**Films with (11-20) faces: ionisation energy, band gap and electron affinity**

For 10 films with (11-20) faces, we calculated the ionisation energy, band gap and electron affinity with r2SCAN in GPAW 26.7.0, and the results are gathered in the table below.

```
crystal          crystal structure             film  ionisation energy (eV)  band gap (eV)  electron affinity (eV)
MgBeSe2(11-20)                P3m1            7.8 Å                   6.252           3.73                    2.52
Zn2TeS(11-20)                  R3m            4.0 Å                   5.991           3.15                    2.84
AlBN2(11-20)                  P3m1           10.0 Å                   5.203           3.11                    2.09
CdZnS2(11-20)                  R3m            7.9 Å                   6.293           2.42                    3.88
Ge(11-20)                 P6_3/mmc  6.0 Å, H-capped                   5.115           2.26                    2.86
KBiS2(11-20)                  R-3m            6.1 Å                   4.316           0.97                    3.35
NaTaN2(11-20)                 R-3m            9.3 Å                   3.960           1.86                    2.10
ZnCdSe2(11-20)                P3m1           12.4 Å                   5.967           1.90                    4.06
CaBe2As2(11-20)              P-3m1            7.7 Å                   4.258           1.71                    2.55
SiGe(11-20)                  P-6m2  5.9 Å, H-capped                   5.229           2.22                    3.01
```

For the band gap, the two extremes are MgBeSe2(11-20), at 3.73 eV, and KBiS2(11-20), at 0.97 eV. There is a general tendency for the ionisation energy to be higher in crystals whose band gap is larger. Compare Zn2TeS(11-20) with CdZnS2(11-20). Although the band gap of Zn2TeS(11-20) (3.15 eV) is larger than that of CdZnS2(11-20) (2.42 eV), the ionisation energy of Zn2TeS(11-20) (5.991 eV) is lower than that of CdZnS2(11-20) (6.293 eV). Likewise, AlBN2(11-20) and ZnCdSe2(11-20) do not follow the tendency. With 3.11 eV, the band gap of AlBN2(11-20) is larger than the 1.90 eV of ZnCdSe2(11-20), but its ionisation energy of 5.203 eV is lower than the 5.967 eV found for ZnCdSe2(11-20).